The lattice parameter a and density shown here for 10 crystals of the CsCl type come from MACE-MPA-0 calculations run in MACE.

```
crystal   a (Å)  density (g/cm³)
HfPd     3.3270           12.847
LuCd     3.6721            9.637
ErCd     3.7149            9.058
ZrPd     3.3595            8.656
GdIn     3.8118            8.157
TiPd     3.1857            7.925
InTe     3.8508            7.049
TlBr     4.0848            6.926
LiGd     3.7391            5.215
MgMn     3.2323            3.896
```

Across the table, knowing the lattice parameter a of a crystal says little about its density. Of all entries, TlBr has the largest lattice parameter a, at 4.0848 Å, and TiPd the smallest, at 3.1857 Å. The 3 crystals that contain palladium have a mean lattice parameter a of 3.2907 Å, the others one of 3.7294 Å.